**Mean nearest-neighbour distance, product of resistivity and mean free path and Fermi velocity of crystals of space group R-3m: calculated values**

The table lists the mean nearest-neighbour distance, product of resistivity and mean free path and Fermi velocity of 7 crystals of space group R-3m, which I calculated with PBEsol in VASP.

| crystal | mean nearest-neighbour distance (Å) | resistivity × mean free path (×10⁻¹⁶ Ω m²) | mean Fermi velocity (×10⁵ m/s) |
|---|---|---|---|
| CoAg | 2.673 | 6.9 | 3.2 |
| FeNi2Au | 2.488 | 6.9 | 3.7 |
| NiCu2Pt | 2.504 | 8.1 | 4.3 |
| NbVC2 | 2.141 | 9.1 | 4.9 |
| Sc2AsS | 2.637 | 14.1 | 6.2 |
| Ga2AsP | 2.567 | 8.4 | 8.4 |
| InPb | 3.389 | 9.1 | 11.9 |

Broadly, the product of resistivity and mean free path rises with the Fermi velocity across the table, though not in every case. This does not hold for Ga2AsP and NbVC2. With 8.4 ×10⁵ m/s against 4.9 ×10⁵ m/s, Ga2AsP has the higher Fermi velocity, yet its product of resistivity and mean free path is smaller: 8.4 ×10⁻¹⁶ Ω m² against 9.1 ×10⁻¹⁶ Ω m².